Computed electron affinity, in-plane Young's modulus and band gap, sheets that contain selenium

For each of 11 sheets that contain selenium, the electron affinity, in-plane Young's modulus and band gap were calculated with PBE using the unnamed plane-wave code and are given in the table below.

| crystal | electron affinity (eV) | in-plane Young's modulus (N/m) | band gap (eV) |
|---|---|---|---|
| AlGaSeS | 3.8 | 70 | 2.2 |
| WMoSe4 | 3.7 | 109 | 1.5 |
| Ga2In2Te2SeS | 4.3 | 50 | 1.2 |
| GaIn3Te2SeS | 4.4 | 46 | 1.3 |
| Mo3Se2S4 | 4.1 | 116 | 1.6 |
| InBiTe2Se | 4.9 | 51 | 0.5 |
| MoSe2 | 3.9 | 104 | 1.4 |
| PtSe2 | 4.3 | 67 | 1.4 |
| In4Te2SeS | 4.4 | 43 | 1.3 |
| La2Se2O | 4.4 | 153 | 0.3 |
| Bi2Se2O | 4.3 | 151 | 1.0 |

Of all entries, InBiTe2Se has the largest electron affinity (4.9 eV). The smallest belongs to WMoSe4 (3.7 eV). As a rule, the band gap is smaller for the crystals whose electron affinity is larger. One exception is GaIn3Te2SeS against Bi2Se2O: GaIn3Te2SeS has the larger electron affinity (4.4 eV against 4.3 eV), yet its band gap is larger (1.3 eV against 1.0 eV). The 3 crystals that contain molybdenum have a mean electron affinity of 3.9 eV. The others average 4.3 eV.